With PET-OMAD-S in UPET 0.3.1, the entropy at 298 K and volume per atom were calculated for 6 crystals that contain phosphorus. The results are listed in the table. The mean atomic mass was not calculated here. It is given by the chemical formula alone.

| crystal | structure | entropy at 298 K (J/(K·mol of atoms)) | volume per atom (Å³) | mean atomic mass (u) |
|---|---|---|---|---|
| AlPt5P | P4/mmm | 35.7 | 14.75 | 148 |
| TaP | I4_1md | 25.2 | 15.45 | 106 |
| In3P2N | I-4m2 | 29.7 | 21.69 | 70 |
| BaLiP | P6_3/mmc | 33.8 | 24.79 | 58 |
| Mo3PC2 | R32 | 16.7 | 11.58 | 57 |
| Al2AsP | I-42d | 25.1 | 21.61 | 40 |

On the whole, the mean atomic mass is higher in crystals whose entropy at 298 K is higher. The trend is not without exceptions. BaLiP is an exception. Its entropy at 298 K is higher than that of TaP (33.8 J/(K·mol of atoms) against 25.2 J/(K·mol of atoms)). Yet its mean atomic mass, 58 u, is lower than that of TaP, 106 u. At the top of the range in entropy at 298 K stands AlPt5P, with 35.7 J/(K·mol of atoms). At the bottom stands Mo3PC2, with 16.7 J/(K·mol of atoms). Nearly equal entropy at 298 K does not mean equal mean atomic mass here. TaP has 25.2 J/(K·mol of atoms) and 106 u. Al2AsP has 25.1 J/(K·mol of atoms) and 40 u.